**Table of films with (110) faces with their computed electron affinity, minimum direct gap and ionisation energy**

Each row is one of 18 films with (110) faces, and the columns give the electron affinity, minimum direct gap and ionisation energy. The numbers are calculated, using PBE as implemented in VASP 6.6.1. One thing to keep in mind is that the structures were relaxed with PBEsol before these calculations were done.

| crystal | crystal structure | film | electron affinity (eV) | minimum direct gap (eV) | ionisation energy (eV) |
|---|---|---|---|---|---|
| AlN(110) | zinc blende | 9.3 Å | 3.07 | 2.884 | 5.669 |
| ZnS(110) | zinc blende | 5.7 Å | 3.56 | 2.529 | 5.956 |
| SrPbF4(110) | – | 8 Å, Pb at the surface | 1.71 | 5.161 | 6.120 |
| GeS2(110) | I-42d | 9.8 Å | 4.60 | 2.025 | 6.625 |
| Mg5Zn2O7(110) | – | 10 Å, Zn at the surface | 4.44 | 1.323 | 5.692 |
| HgTe(110) | zinc blende | 4.6 Å | 3.65 | 1.296 | 4.942 |
| SiGeO4(110) | C222_1 | 5.0 Å | 4.10 | 4.398 | 8.433 |
| GaN(110) | zinc blende | 4.8 Å | 4.26 | 1.743 | 5.565 |
| Zn2SO(110) | P4/mmm | 9.5 Å | 4.77 | 1.475 | 5.387 |
| SiC(110) | zinc blende | 6.2 Å, H-capped | 2.72 | 2.445 | 5.167 |
| SrTe(110) | rock salt | 11.7 Å | 2.62 | 1.391 | 4.008 |
| ZnF2(110) | rutile | 6.7 Å | 4.97 | 3.370 | 8.342 |
| Sn(110) | diamond | 4.6 Å, H-capped | 3.49 | 1.631 | 4.867 |
| SiGe(110) | C2/c | 9.9 Å, H-capped | 3.40 | 1.726 | 4.756 |
| CaCl2(110) | fluorite | 7.0 Å | 1.69 | 4.289 | 5.982 |
| GaCuSe2(110) | I-42d | 11.9 Å | 4.17 | 0.933 | 5.107 |
| InAs(110) | zinc blende | 4.3 Å | 3.52 | 1.559 | 5.053 |
| ZnTe(110) | zinc blende | 12.9 Å | 3.37 | 1.733 | 5.100 |

If you scan the minimum direct gap column, the top value belongs to SrPbF4(110) with 5.161 eV and the bottom value to GaCuSe2(110) with 0.933 eV. Roughly speaking, the crystals that have the larger minimum direct gap are also the ones with the higher ionisation energy, though there are exceptions. One pair that breaks the pattern is ZnTe(110) and Mg5Zn2O7(110). The minimum direct gap of ZnTe(110) is 1.733 eV and that of Mg5Zn2O7(110) is 1.323 eV, yet the ionisation energy of ZnTe(110), 5.100 eV, is lower than the 5.692 eV of Mg5Zn2O7(110).